Quantum ESPRESSO calculations at the rev-vdW-DF2 level supplied the density of states near the Fermi level, formation energy and mean nearest-neighbour distance of the 17 crystals of space group P-3m1 collected here. The mean atomic mass is not a calculated result. It follows directly from the chemical formula.

| crystal | DOS within 0.2 eV of the Fermi level (states/eV per atom) | formation energy (eV/atom) | mean nearest-neighbour distance (Å) | mean atomic mass (u) |
|---|---|---|---|---|
| Pt2Bi2Te5 | 0.5 | -0.198 | 2.874 | 160.68 |
| PdReTe4 | 0.9 | 0.077 | 2.713 | 133.84 |
| HfPdTe4 | 0.3 | -0.521 | 2.799 | 132.55 |
| TiTaTe4 | 0.6 | -0.508 | 2.786 | 123.20 |
| HfTiTe4 | 0.4 | -0.764 | 2.827 | 122.79 |
| PdMoTe4 | 0.6 | -0.078 | 2.735 | 118.80 |
| ZrHfTe2Se2 | 0.3 | -1.093 | 2.790 | 113.81 |
| Cd3Te2Se | 0.4 | -0.354 | 2.948 | 111.90 |
| ZrTiTe4 | 0.4 | -0.803 | 2.839 | 108.25 |
| MgTl2C2 | 0.4 | 1.241 | 2.397 | 91.42 |
| HfTiSe4 | 0.2 | -1.236 | 2.617 | 90.37 |
| Ti3Te2Se4 | 0.4 | -1.021 | 2.622 | 79.41 |
| ZrW2S6 | 0.3 | -0.945 | 2.473 | 72.36 |
| BSbAs2 | 0.4 | 0.264 | 2.313 | 70.60 |
| TaSn2S6 | 0.2 | -0.695 | 2.548 | 67.86 |
| InAuB2C2 | 0.2 | 0.414 | 2.019 | 59.57 |
| LiAuB2C2 | 0.3 | 0.004 | 1.888 | 41.59 |

Sorting the table by mean nearest-neighbour distance reveals a broad trend: crystals with a larger mean nearest-neighbour distance mostly have a higher mean atomic mass too. Cd3Te2Se and PdReTe4 do not fit the pattern. The mean nearest-neighbour distance of Cd3Te2Se, 2.948 Å, is larger than that of PdReTe4, 2.713 Å, but its mean atomic mass is lower: 111.90 u versus 133.84 u. ZrTiTe4 and TiTaTe4 also go against the trend: ZrTiTe4 has the larger mean nearest-neighbour distance, 2.839 Å against 2.786 Å, yet its mean atomic mass is lower than that of TiTaTe4, 108.25 u against 123.20 u. Similar mean nearest-neighbour distances, 2.874 Å for Pt2Bi2Te5 and 2.839 Å for ZrTiTe4, go here with clearly different mean atomic masses, 160.68 u and 108.25 u.